We calculated maximum shift of a host atom, defect formation energy and outward shift of the neighbours for 20 tellurium vacancies. The method was PET-OMat-S, and the program was UPET 0.3.1.

```
crystal	crystal structure	defect	max. shift of a host atom (Å)	defect formation energy (eV)	mean outward shift of neighbours (Å)
ScTaGe2Te2	P4mm	Te vacancy (5-fold site), cell of 23 atoms	0.1	2.217	0.05
Bi4Te5Se	–	Te vacancy (site 2 of 3), sheet, cell of 19 atoms	0.1	1.382	-0.03
GeBi2Te4	–	Te vacancy (3-fold site), sheet, cell of 27 atoms	0.2	1.373	-0.07
PtTe2	Pa-3	Te vacancy, cell of 23 atoms	0.2	0.472	0.14
CdPbTeSe	R3m	Te vacancy, cell of 27 atoms	0.2	1.306	0.21
Bi3SbTe6	–	Te vacancy (site 1 of 6), sheet, cell of 19 atoms	0.2	1.377	-0.06
GeSn2Te4	C2/m	Te vacancy (5-fold site), cell of 34 atoms	0.3	0.456	0.10
GeSb4Te4	P-3m1	Te vacancy (6-fold site), cell of 35 atoms	0.3	1.743	-0.03
ScSbTe2Se	R3m	Te vacancy (next to 3 Sc), −1% biaxial strain in the (0001) plane, cell of 34 atoms	0.3	1.548	0.29
BiSbTe3	–	Te vacancy (next to 4 Bi and 2 Sb), sheet, cell of 19 atoms	0.3	1.850	-0.16
ScBiSb2Te6	–	Te vacancy (site 3 of 6), sheet, cell of 19 atoms	0.6	2.045	-0.04
HfPtTe2Se2	–	Te vacancy (next to 1 Hf and 2 Pt), sheet, cell of 35 atoms	0.6	1.187	-0.08
Sb4Te3S3	–	Te vacancy (site 2 of 3), sheet, cell of 19 atoms	0.7	1.309	-0.12
TeSe5	P1	Te vacancy, cell of 29 atoms	0.8	1.123	-0.37
Zn2CdTe2S	Cm	Te vacancy (next to 2 Cd and 2 Zn), cell of 35 atoms	0.8	1.970	-0.12
Cd4Te2SeS	P3m1	Te vacancy (site 1 of 2), cell of 31 atoms	0.8	2.320	-0.22
Zn4TeSe3	P-43m	Te vacancy, cell of 31 atoms	0.9	2.896	-0.22
AlCd2AgTe4	Pmm2	Te vacancy (next to 2 Al and 2 Cd), cell of 31 atoms	1.0	3.090	-0.17
Zn2BeTeSe2	P3m1	Te vacancy, cell of 23 atoms	1.6	3.530	-0.13
HgCdTe2	Cm	Te vacancy (site 6 of 6), cell of 35 atoms	2.5	1.373	-0.20
```

Where the outward shift of the neighbours is larger, the maximum shift of a host atom is usually smaller. The tendency does not hold for the Te vacancy in ScSbTe2Se and the Te vacancy in Bi4Te5Se. The Te vacancy in ScSbTe2Se has a larger outward shift of the neighbours (0.29 Å vs. -0.03 Å). Its maximum shift of a host atom is nonetheless larger (0.3 Å vs. 0.1 Å). The Te vacancy in GeSn2Te4 and the Te vacancy in GeBi2Te4 are another exception. The Te vacancy in GeSn2Te4 has the larger outward shift of the neighbours, at 0.10 Å against -0.07 Å. Yet its maximum shift of a host atom is larger, at 0.3 Å against 0.2 Å. The outward shift of the neighbours ranges from -0.37 Å for the Te vacancy in TeSe5 to 0.29 Å for the Te vacancy in ScSbTe2Se. The defect energies refer to the pure elements as the source and sink of atoms. The defects carry no charge.